### Summary of band gaps in crystals that contain lithium

Using Elk with LDA, we computed the band gaps of 13 crystals that contain lithium. The table summarizes the results. The structures had been relaxed beforehand with PBE. Mean atomic masses come from the chemical formulas, not from the calculations.

```
crystal       structure  mean atomic mass (u)  band gap (eV)
Li2S       antifluorite                 15.31            3.2
Li2O              Pn-3m                  9.96            2.6
Li2HfN2           P-3m1                 44.08            1.7
Li2ZrN2           P-3m1                 26.62            1.6
LiAgF2            I-42d                 38.20            1.1
LiAgF2           Pmn2_1                 38.20            1.0
K2LiP              Cmcm                 29.03            0.8
LiPt3        Cu3Au type                148.05            0.0
Li2InTl           F-43m                 83.27            0.0
LiAg          CsCl type                 57.41            0.0
LiAgSnSb2         P-4m2                 95.41            0.0
Li2CdPb         Heusler                 83.37            0.0
LiCuH2         P6_3/mmc                 18.13            0.0
```

As the mean atomic mass rises, the band gap mostly drops, though not in every case. Li2HfN2 runs against this trend: its mean atomic mass is higher than that of LiCuH2 (44.08 u against 18.13 u), yet its band gap, at 1.7 eV, is larger than the 0.0 eV of LiCuH2. Band gaps calculated with LDA are usually smaller than measured ones.